# Maximum shift of a host atom, outward shift of the neighbours and defect formation energy for a set of point defects in crystals that contain aluminium

Listed are 10 point defects in crystals that contain aluminium together with their maximum shift of a host atom, outward shift of the neighbours and defect formation energy. The values were calculated in SevenNet 0.13.0 with SevenNet-0.

| crystal | crystal structure | defect | max. shift of a host atom (Å) | mean outward shift of neighbours (Å) | defect formation energy (eV) |
|---|---|---|---|---|---|
| Al2PN | R3m | Al vacancy (4-fold site), −1.5% biaxial strain in the (0001) plane, cell of 27 atoms | 0.409 | 0.3 | 1.423 |
| LaAlO3 | Imma | O vacancy (site 1 of 2), cell of 39 atoms | 0.244 | 0.1 | 7.117 |
| AlCo | CsCl type | Al vacancy, cell of 31 atoms | 0.049 | 0.0 | 3.341 |
| LaYAl2O6 | R32 | O vacancy (5-fold site), cell of 39 atoms | 0.357 | 0.0 | 7.518 |
| Al4NiCuW2 | P4/mmm | Ni-on-Cu antisite, cell of 32 atoms | 0.156 | 0.0 | −0.523 |
| Al2NiRu | P4/mmm | Ru vacancy, −3% biaxial strain in the (001) plane, cell of 31 atoms | 0.114 | 0.0 | 0.974 |
| ZnAl2Se4 | I-4 | Al vacancy (site 1 of 2), cell of 34 atoms | 0.339 | −0.3 | 4.380 |
| Al3AsP2 | P3m1 | P vacancy (site 1 of 2), cell of 23 atoms | 0.807 | −0.3 | 3.779 |
| AlInSbAs | R3m | In vacancy (next to 1 As and 3 Sb), cell of 31 atoms | 0.373 | −0.4 | 0.683 |
| AlAs | zinc blende | As vacancy, cell of 31 atoms | 0.470 | −0.5 | 3.271 |

At the upper end of the defect formation energy values stands the O vacancy in LaYAl2O6, with 7.518 eV. At the lower end stands the Ni-on-Cu antisite in Al4NiCuW2, with −0.523 eV. The values of the defect formation energy and of the outward shift of the neighbours appear largely unrelated in the present selection. The defect energies are for neutral defects, with atoms exchanged with the pure elements.